# Fermi velocity and density of states near the Fermi level for crystals that contain niobium: calculated values

Below, the Fermi velocity and density of states near the Fermi level are listed for 17 crystals that contain niobium. These values were obtained from calculations with PW91 in FLEUR. Structural relaxation had been carried out beforehand with PBE. The column with the mean atomic mass is given by the formula alone and is not a calculated result.

| crystal | mean Fermi velocity (×10⁵ m/s) | DOS within 0.2 eV of the Fermi level (states/eV per atom) | mean atomic mass (u) |
|---|---|---|---|
| TaNbC2 (P4/mmm) | 8.5 | 0.34 | 74 |
| ZrNbN2 (P4/mmm) | 7.9 | 0.47 | 53 |
| NbMo2 (Fmmm) | 7.8 | 0.54 | 95 |
| NbMo2 (I4/mmm) | 7.5 | 0.50 | 95 |
| TiNbSi2 (Immm) | 5.4 | 0.48 | 49 |
| TaNbSiC (R3m) | 4.9 | 0.68 | 78 |
| HfNb (R-3m) | 4.7 | 1.49 | 136 |
| ZrNbN2 (P-6m2) | 4.2 | 0.39 | 53 |
| TaNbRu2 (I4/mmm) | 4.1 | 1.10 | 119 |
| NbMoN2 (P-6m2) | 3.8 | 0.47 | 54 |
| NbAlCo2 (P4/mmm) | 3.8 | 0.74 | 59 |
| NbVBC (R3m) | 3.6 | 0.49 | 42 |
| Nb2GeSn (P-6m2) | 3.4 | 0.66 | 94 |
| NbAs (NiAs type) | 3.1 | 0.42 | 84 |
| NbAs (WC type) | 3.1 | 0.21 | 84 |
| NbRuCN (P3m1) | 3.0 | 0.64 | 55 |
| NbP (WC type) | 2.9 | 0.28 | 62 |

The Fermi velocity is highest for TaNbC2 (8.5 ×10⁵ m/s) and lowest for NbP (2.9 ×10⁵ m/s). No clear tendency is found when the Fermi velocity is compared with the density of states near the Fermi level in this set. For the 3 crystals that contain molybdenum, the mean Fermi velocity is 6.4 ×10⁵ m/s. For the remaining ones, it is 4.5 ×10⁵ m/s.